Table of distance to the site's neighbours and change in volume per atom, point defects in crystals that contain niobium

Below are 15 point defects in crystals that contain niobium. For each, distance to the site's neighbours and change in volume per atom were calculated with PET-OMAD-S, using UPET.

\begin{tabular}{lrrrr}
\hline
crystal & crystal structure & defect & mean distance to neighbours (Å) & change in volume (\%) \\
\hline
Nb2AlC & R-3m & 25\% Ga & 2.988 & -0.34 \\
TiNb3Al2C2 & P3m1 & Zn-doped, cell of 32 atoms & 2.962 & -0.10 \\
NbAu2 & P6/mmm & Ta-doped, cell of 27 atoms & 2.957 & -0.04 \\
NbWMo & P3m1 & Pb-doped, cell of 27 atoms & 2.837 & 1.16 \\
Nb4Al3 & P6/mmm & Zn-doped, cell of 28 atoms & 2.786 & -0.35 \\
TaNb4N5 & Amm2 & 20\% Cl & 2.708 & 11.84 \\
NbAlRu2 & Heusler & Sn-doped, cell of 32 atoms & 2.703 & 1.21 \\
NbWSi4 & C2/m & 16.7\% Hf, −3\% biaxial strain in the (001) plane & 2.664 & 0.64 \\
ScNbSi4 & I4/mmm & W-doped, cell of 24 atoms & 2.630 & -0.99 \\
Nb2AsP & Imm2 & S-doped, cell of 36 atoms & 2.539 & -0.73 \\
NbP & I4\_1md & Ta-doped, cell of 36 atoms & 2.520 & -0.05 \\
Ta3Nb5N8 & Pm & 20\% Pb & 2.417 & 5.90 \\
HfTiNbC3 & P3m1 & 25\% Zr & 2.282 & 0.30 \\
Ti3Nb2N5 & I4/mmm & 10\% P & 2.236 & 5.84 \\
HfNbC2 & R-3m & Ti-doped, cell of 28 atoms & 2.214 & -0.56 \\
\hline
\end{tabular}

TaNb4N5 with 20% Cl has the largest change in volume per atom in the table, 11.84 %. The smallest change in volume per atom belongs to W-doped ScNbSi4, with -0.99 %. The change in volume per atom varies without clear relation to the distance to the site's neighbours.